### Computed mean nearest-neighbour distance and density across crystals that contain silicon

Listed below are the mean nearest-neighbour distance and density of 16 crystals that contain silicon. The numbers come from calculations with r2SCAN as the method and the unnamed code as the code. Unlike the other columns, the mean atomic mass needs no calculation. It is fixed by the chemical formula.

\begin{tabular}{lrrr}
\hline
crystal & mean nearest-neighbour distance (Å) & density (g/cm³) & mean atomic mass (u) \\
\hline
Si2SnPbAs2P2 (Cm) & 2.60 & 6.18 & 74.23 \\
AlAgSiTe4 (I-4) & 2.59 & 5.13 & 96.19 \\
HfTi2TaSi4 (Pmm2) & 2.59 & 7.47 & 70.94 \\
Pd3Si2 (P-3m1) & 2.48 & 8.33 & 75.09 \\
MgCo2Si (Heusler) & 2.44 & 6.31 & 42.56 \\
Si3GeSn (R3m) & 2.43 & 3.92 & 55.12 \\
Ru2SiGe (P2\_1) & 2.41 & 9.20 & 75.71 \\
HfWSiC (Pmmm) & 2.40 & 11.63 & 100.61 \\
Zr4SiC3 (P6\_3/mmc) & 2.37 & 6.07 & 53.63 \\
Co3Ir2Si10 (R-3m) & 2.32 & 6.87 & 56.14 \\
Zr2Si4Ge5C (P3m1) & 2.31 & 4.82 & 55.83 \\
AlCo2Ni2Si7 (Fmm2) & 2.30 & 4.93 & 38.24 \\
Ti2SiN (P6\_3/mmc) & 2.23 & 4.68 & 34.46 \\
Ca2TiSiO6 (Fm-3m) & 1.96 & 4.11 & 25.21 \\
Zr2TiSiO8 (Cmm2) & 1.89 & 4.92 & 32.20 \\
Ge2SiN4 (Cc) & 1.78 & 5.10 & 32.77 \\
\hline
\end{tabular}

The mean atomic mass and the mean nearest-neighbour distance move mostly in the same direction: a higher mean atomic mass usually goes with a larger mean nearest-neighbour distance. The tendency does not hold for HfWSiC compared with HfTi2TaSi4. With 100.61 u its mean atomic mass is higher than the 70.94 u of HfTi2TaSi4, while its mean nearest-neighbour distance of 2.40 Å is smaller than 2.59 Å. The tendency is broken by Co3Ir2Si10 and MgCo2Si as well. Here the higher mean atomic mass belongs to Co3Ir2Si10, 56.14 u as opposed to 42.56 u, whereas the mean nearest-neighbour distance is smaller for Co3Ir2Si10 (2.32 Å) than for MgCo2Si (2.44 Å). No crystal here exceeds Si2SnPbAs2P2 in mean nearest-neighbour distance, which reaches 2.60 Å, and none falls below Ge2SiN4, which comes to 1.78 Å.